Each row gives one of 8 crystals with the rock-salt structure. The columns hold the elastic constant C44, mean nearest-neighbour distance, elastic constant C11 and bulk modulus, as calculated with HSE06 in the unnamed code.

| crystal | C44 (GPa) | mean nearest-neighbour distance (Å) | C11 (GPa) | bulk modulus (GPa) |
|---|---|---|---|---|
| TaN | 65 | 2.19 | 796.40 | 367 |
| TaAs | 22 | 2.61 | 421.26 | 174 |
| YS | 22 | 2.75 | 244.02 | 101 |
| CeS | 28 | 2.79 | 267.22 | 99 |
| ZnS | 61 | 2.54 | 152.36 | 96 |
| LaS | 24 | 2.93 | 211.69 | 88 |
| HgS | 28 | 2.75 | 90.33 | 79 |
| BaS | 20 | 3.20 | 95.59 | 44 |

BaS has the largest mean nearest-neighbour distance in the table, at 3.20 Å. TaN has the smallest, at 2.19 Å. The mean nearest-neighbour distance tends to fall as the bulk modulus rises. Some crystals do not follow this. Compare YS with ZnS. The bulk modulus of YS is higher, at 101 GPa versus 96 GPa. Its mean nearest-neighbour distance, at 2.75 Å versus 2.54 Å, is larger all the same.